# The band gap, formation energy, effective hole mass and mean nearest-neighbour distance of crystals that contain lead

What follows is a table of 7 crystals that contain lead, each given with its band gap, formation energy, effective hole mass and mean nearest-neighbour distance. None of these figures was measured: they come from calculations with PBEsol, carried out in the unnamed plane-wave code.

| crystal | band gap (eV) | formation energy (eV/atom) | hole mass (mₑ) | mean nearest-neighbour distance (Å) |
|---|---|---|---|---|
| Ba2Ti3PbO9 (P-3m1) | 1.805 | -2.9371 | 0.8 | 2.14 |
| HfTiPb2O6 (Amm2) | 2.239 | -2.4637 | 0.5 | 2.04 |
| ScTaPb2O6 (Amm2) | 2.773 | -2.4088 | 0.6 | 2.04 |
| LaTaPb2O6 (I4/m) | 1.500 | -2.3034 | 0.6 | 2.15 |
| Cs2Pb2Br3Cl3 (Pmmm) | 1.507 | -1.4789 | 0.2 | 3.09 |
| Zn4PbSe5 (R3m) | 0.598 | -0.5566 | 0.4 | 2.49 |
| Cd4Pb2SeS5 (P3m1) | 0.911 | -0.5054 | 1.2 | 2.60 |

- The band gap ranges from 0.598 eV for Zn4PbSe5 to 2.773 eV for ScTaPb2O6.
- Crystals with a higher formation energy tend, on the whole, to have a smaller band gap.
- One departure from the rule concerns ScTaPb2O6 and Ba2Ti3PbO9. Although ScTaPb2O6 has the higher formation energy (-2.4088 eV/atom, compared with -2.9371 eV/atom), its band gap of 2.773 eV is larger than the 1.805 eV of Ba2Ti3PbO9.
- Averaged over the 4 crystals that contain oxygen, the band gap is 2.079 eV. For the remainder, the average is 1.005 eV.

With PBEsol, calculated band gaps usually come out smaller than experiment shows. A calculation of this type cannot establish that a crystal can be made, and some of those considered here are so far known only from theory.